We calculate the band gap and maximum atomic spin moment of 7 crystals that contain cobalt with HSE06, using VASP, and collect the results in the table below. The column with the mean atomic mass follows from the formula and does not depend on the calculations.

\begin{tabular}{lrrr}
\hline
crystal & mean atomic mass (u) & band gap (eV) & max. spin moment of an atom (μB) \\
\hline
ZrCoO3 (R-3) & 39.6 & 4.2 & 2.73 \\
AlCoNO (Pmc2\_1) & 29.0 & 3.0 & 2.65 \\
CoSnO3 (R-3) & 45.1 & 2.8 & 2.74 \\
CoAg2SiTe4 (I-4) & 101.6 & 1.4 & 2.52 \\
InCoAgSe3 (Cm) & 86.4 & 1.1 & 2.59 \\
CoSi (CsCl type) & 43.5 & 0.0 & 1.03 \\
Mn2AlCo (F-43m) & 48.9 & 0.0 & 3.75 \\
\hline
\end{tabular}

Mn2AlCo has the largest maximum atomic spin moment in the table, 3.75 μB, and CoSi has the smallest, 1.03 μB. The band gap goes up and down with no clear dependence on the maximum atomic spin moment.